**Density and mean nearest-neighbour distance: calculated values for crystals that contain titanium**

For 16 crystals that contain titanium, the density and mean nearest-neighbour distance were calculated with MACE-MPA-0+D3(BJ) in MACE. The results are listed in the table below. The mean atomic masses are determined by the formulas, not by the calculations.

| crystal | density (g/cm³) | mean atomic mass (u) | mean nearest-neighbour distance (Å) |
|---|---|---|---|
| ZrTiI8 (C2) | 4.980 | 115.43 | 2.720 |
| ZrTiSe4 (P4/nbm) | 5.660 | 75.83 | 2.519 |
| ZrTiP2Cl2 (Pm) | 3.256 | 45.32 | 2.500 |
| ZrTiS4 (P2_1/m) | 3.992 | 44.56 | 2.487 |
| HfTiS4 (P-3m1) | 4.843 | 59.10 | 2.479 |
| TiPtS4 (P2/m) | 5.458 | 61.86 | 2.406 |
| Ti2Ni2SiGe (P-4m2) | 6.098 | 52.31 | 2.397 |
| BaTi2PbO6 (Fm-3m) | 7.068 | 53.63 | 2.154 |
| HfTi2Pb3O9 (P4/mmm) | 8.870 | 69.32 | 2.142 |
| SrTi2PbO6 (I-42m) | 6.636 | 48.65 | 2.112 |
| ZrHf2TiO8 (P-42m) | 7.953 | 52.01 | 2.001 |
| HfTiO4 (P2_1) | 7.604 | 48.39 | 2.000 |
| HfTiO4 (I-4m2) | 6.274 | 48.39 | 1.994 |
| CdTiO3 (R-3) | 5.779 | 41.65 | 1.952 |
| ZrTiO4 (I4_1/amd) | 4.490 | 33.85 | 1.863 |
| ZrHfTi2O8 (I-4m2) | 5.524 | 41.12 | 1.859 |

With some exceptions, the crystals with larger mean nearest-neighbour distances are also those with higher mean atomic masses. Compare ZrTiP2Cl2 (mean nearest-neighbour distance 2.500 Å, mean atomic mass 45.32 u) with HfTi2Pb3O9 (mean nearest-neighbour distance 2.142 Å, mean atomic mass 69.32 u). The mean nearest-neighbour distance is larger for ZrTiP2Cl2, but the mean atomic mass is lower, contrary to the tendency. No crystal in the table exceeds the mean nearest-neighbour distance of ZrTiI8, which is 2.720 Å, and none falls below that of ZrHfTi2O8, which is 1.859 Å. These calculations say nothing about whether each crystal can be made. Some of the crystals exist only on paper.